# Calculated elastic constant C33 and maximum zone-centre phonon frequency without LO shift of crystals that contain arsenic

Below are 13 crystals that contain arsenic with their elastic constant C33 and maximum zone-centre phonon frequency without LO shift. I computed every value in the unnamed plane-wave code at the r2SCAN level.

```
crystal,structure,C33 (GPa),"max. phonon at Γ, no LO shift (cm⁻¹)"
Mo2BAs,P-6m2,497.6,596
Al6AsN5,P31m,343.1,725
Al5AsN4,I-4,259.3,674
In6AsN5,P31m,206.4,566
Ga2InAs2N,P3m1,170.1,523
GaAs,wurtzite,164.9,266
Ga4SbAs2P,P3m1,156.1,360
Al6Sb3As2P,P3m1,135.1,431
Ga6Sb3As2P,P3m1,129.5,349
In3AsP2,P3m1,122.8,327
La2AsClF2,P4mm,109.1,303
CdGeAs2,I-42d,81.6,262
RbSr2AsBr2,P-6m2,50.1,181
```

Crystals with a higher maximum zone-centre phonon frequency without LO shift mostly have a higher elastic constant C33 as well. Compare Ga6Sb3As2P with GaAs. With 349 cm⁻¹ against 266 cm⁻¹, Ga6Sb3As2P has a higher maximum zone-centre phonon frequency without LO shift, yet its elastic constant C33 of 129.5 GPa is lower than the 164.9 GPa of GaAs. Of the crystals in the table, 4 contain nitrogen. Their mean maximum zone-centre phonon frequency without LO shift is 622 cm⁻¹, while the others average 342 cm⁻¹.

I should point out that these calculations say nothing about whether every crystal listed can actually be made. Some are known only on paper.